This table reports calculated distance to the site's neighbours and change in volume per atom for 11 point defects in crystals that contain titanium. The calculations were made with PET-OMat-S in UPET.

| crystal | crystal structure | defect | mean distance to neighbours (Å) | change in volume (%) |
|---|---|---|---|---|
| Ti3NbC4 | R-3m | N-doped, cell of 32 atoms | 2.1773 | −0.382 |
| Hf4TiN5 | I4/mmm | Nb-doped, cell of 50 atoms | 2.2846 | −0.188 |
| MgTiNi2Sb2 | I-42d | Co-doped, cell of 24 atoms | 2.5760 | −0.096 |
| HfTiBN | R3m | 14.3% C | 2.2468 | 0.406 |
| HfTiCN | P4/mmm | Nb-doped, cell of 32 atoms | 2.2694 | 0.620 |
| TiVSiGe | Pmm2 | Ag-doped, cell of 32 atoms | 2.8266 | 0.629 |
| TiCrN2 | R-3m | Ta-doped, cell of 28 atoms | 2.1174 | 1.077 |
| TiTaNi4 | F-43m | Hf-doped, cell of 24 atoms | 2.8607 | 1.273 |
| TiVO3 | R3c | Hf-doped, cell of 40 atoms | 2.1005 | 1.507 |
| TiAl2 | I4_1/amd | Zr-doped, cell of 24 atoms | 2.8821 | 1.826 |
| Sr2HfTiO6 | I4/m | In-doped, cell of 40 atoms | 2.1337 | 2.323 |

No clear trend links the distances to the site's neighbours in the table to the changes in volume per atom.